We compute the volume per atom and density of 9 crystals of the Cu3Au type with PBEsol+D4, using GPAW, and collect the results in the table. The column for mean atomic mass follows directly from each formula and involves no calculation of the crystal.

| crystal | mean atomic mass (u) | volume per atom (Å³) | density (g/cm³) |
|---|---|---|---|
| TiCo3 | 56.17 | 11.03 | 8.5 |
| Cu3Pd | 74.26 | 12.07 | 10.2 |
| Rh3Ir | 125.24 | 13.47 | 15.4 |
| CoPd3 | 94.55 | 13.55 | 11.6 |
| TiRh3 | 89.15 | 13.57 | 10.9 |
| NiPt3 | 160.98 | 13.84 | 19.3 |
| Al3Cu | 36.12 | 14.46 | 4.1 |
| PtMo3 | 120.73 | 14.89 | 13.5 |
| Ti3Sn | 65.58 | 17.13 | 6.4 |

At 17.13 Å³, the volume per atom of Ti3Sn exceeds that of every other crystal here, and at 11.03 Å³, the volume per atom of TiCo3 falls below all the rest. Across the table, the density gives no clear guide to the volume per atom. For every crystal, density is the ratio of mean atomic mass to volume per atom. A factor of 1.6605 converts u per Å³ into g/cm³.